# Computed work function and maximum atomic spin moment for films with (001) faces

The work function and maximum atomic spin moment of 10 films with (001) faces were computed with r2SCAN+rVV10 in VASP 6.6.1. The table collects the results. Before these calculations, the structures were relaxed with PBEsol.

```
crystal,crystal structure,film,work function (eV),max. spin moment of an atom (μB)
LaMnSi2(001),Cmcm,6.0 Å,3.56,3.33
Fe4Co(001),I4/mmm,14.1 Å,3.85,3.10
Fe3NiPd(001),–,"13 Å, Pd at the surface",4.54,3.05
Fe3NiPt(001),–,"13 Å, Pt at the surface",4.96,3.04
FeRu(001),Fd-3m,3.7 Å,4.69,2.95
Fe3Ni2(001),–,"13 Å, Ni at the surface",4.42,2.88
Fe3CoNi(001),–,"13 Å, Co at the surface",4.16,2.82
Cr5Se4O6(001),–,"7 Å, Se at the surface",5.13,2.78
Cr5S4O6(001),–,"7 Å, S at the surface",5.78,2.78
VPt4Si2Ge(001),–,"7 Å, V at the surface",4.70,2.25
```

The maximum atomic spin moment ranges from 2.25 μB for VPt4Si2Ge(001) to 3.33 μB for LaMnSi2(001). There is a tendency for the work function to decrease as the maximum atomic spin moment increases.

For Fe3NiPt(001) and Fe3CoNi(001) the order is not as expected. Fe3NiPt(001) has a larger maximum atomic spin moment (3.04 μB against 2.82 μB) and a larger work function (4.96 eV against 4.16 eV). The maximum atomic spin moment of Fe3CoNi(001) (2.82 μB) is close to that of Cr5S4O6(001) (2.78 μB). The work function, however, is 4.16 eV for Fe3CoNi(001) and 5.78 eV for Cr5S4O6(001).